Calculated density and volume per atom of crystals that contain selenium

The following table holds results for 17 crystals that contain selenium, namely their density and volume per atom. These were computed with PBEsol in VASP 6.6.1. The mean atomic mass is taken from the formula of each crystal and does not come from the calculations.

```
crystal	structure	mean atomic mass (u)	density (g/cm³)	volume per atom (Å³)
K6NbVSe8	R3	63.14	3.40	30.9
ZrMoSe5	I4mm	83.15	3.44	40.1
Sr3GeSe	P3m1	82.89	4.10	33.6
SnSe2O6	Pa-3	41.41	4.42	15.6
Zn2SeS	Pm	60.45	4.83	20.8
Sc2AlGaSe6	R3	66.04	4.91	22.3
MgCdSn8Se10	P3m1	93.81	4.96	31.4
Zn3CdSe4	P3m1	78.05	5.44	23.8
ZnSnSe2	Pm	85.51	5.52	25.7
ScInGeSe4	I-4m2	78.33	5.53	23.5
Li2TlSe2	I4/mmm	75.24	5.90	21.2
Ge5Sn2Se7	C2/m	82.38	5.95	23.0
In2Sn2Se5	Cm	95.77	6.10	26.1
Bi4Te3Se3	C2	145.56	7.89	30.7
Hg4Se3S	Cm	133.92	7.90	28.1
InBiSe	P3m1	134.26	8.18	27.2
PdPtSe4	P2/m	102.90	8.76	19.5
```

The density ranges from 3.40 g/cm³ for K6NbVSe8 to 8.76 g/cm³ for PdPtSe4. The density mostly follows the mean atomic mass, so that a higher mean atomic mass tends to come with a higher density. This does not hold for ZrMoSe5 and Li2TlSe2. Although ZrMoSe5 has the higher mean atomic mass of the two (83.15 u against 75.24 u), its density is lower, at 3.44 g/cm³ against 5.90 g/cm³. With a volume per atom of 40.1 Å³ against 21.2 Å³ for Li2TlSe2, the atoms of ZrMoSe5 take up more room. This is why ZrMoSe5 is the less dense of the two even though its atoms are heavier, since density is the mean atomic mass divided by the volume per atom. A similar mean atomic mass does not mean a similar density here. The mean atomic mass is 83.15 u for ZrMoSe5 and 82.38 u for Ge5Sn2Se7, while the density is 3.44 g/cm³ and 5.95 g/cm³.